We computed the mean nearest-neighbour distance, band gap, surface energy and ionisation energy of 12 films that contain titanium with PBE in GPAW. The values are listed below.

| crystal | crystal structure | film | mean nearest-neighbour distance (Å) | band gap (eV) | surface energy (J/m²) | ionisation energy (eV) |
|---|---|---|---|---|---|---|
| TiBrCl(100) | P4/nmm | 9.2 Å | 2.622 | 0.279 | 0.09 | 3.64 |
| TiC(110) | zinc blende | 6.7 Å | 1.982 | 0.354 | 1.88 | 3.76 |
| TiSiC2(11-20) | R3m | 9.6 Å | 1.901 | 0.766 | 1.87 | 4.22 |
| TiCu4S4(001) | I-42m | 5.3 Å | 2.222 | 0.708 | 0.31 | 5.00 |
| Mg2Ti3O8(100) | C2/m | 4.9 Å | 1.912 | 2.830 | 0.75 | 5.38 |
| HfTiS4(010) | Pc | 17.9 Å | 2.417 | 0.488 | 0.35 | 5.92 |
| Sr2ZrTiO6(100) | I4/m | 8.5 Å | 2.060 | 2.883 | 0.98 | 5.95 |
| MgTi2O5(001) | Cmcm | 15.2 Å | 1.871 | 2.199 | 1.07 | 6.11 |
| TiSnS4(110) | Imma | 7.6 Å | 2.402 | 0.626 | 0.25 | 6.20 |
| TiO2(001) | Pnma | 9.1 Å | 1.862 | 2.482 | 0.73 | 6.57 |
| LaTi2TaO8(100) | I-4m2 | 10.6 Å | 1.879 | 2.712 | 0.21 | 6.71 |
| K2TiF6(10-10) | P-3m1 | 10.1 Å | 2.080 | 4.836 | 0.17 | 7.47 |

Looking down the table, one sees that the ionisation energy mostly follows the band gap: crystals with a larger band gap usually have a higher ionisation energy. A comparison of Mg2Ti3O8(100) with TiSnS4(110) runs against this tendency: Mg2Ti3O8(100) has a larger band gap (2.830 eV against 0.626 eV), and yet its ionisation energy, 5.38 eV, is lower than the 6.20 eV of TiSnS4(110). The comparison of TiSiC2(11-20) with HfTiS4(010) gives a further counterexample. The band gap is larger for TiSiC2(11-20) (0.766 eV) than for HfTiS4(010) (0.488 eV), while the ionisation energy is lower for TiSiC2(11-20) (4.22 eV) than for HfTiS4(010) (5.92 eV). Among the crystals in the table, K2TiF6(10-10) has the highest ionisation energy (7.47 eV) and TiBrCl(100) has the lowest ionisation energy (3.64 eV).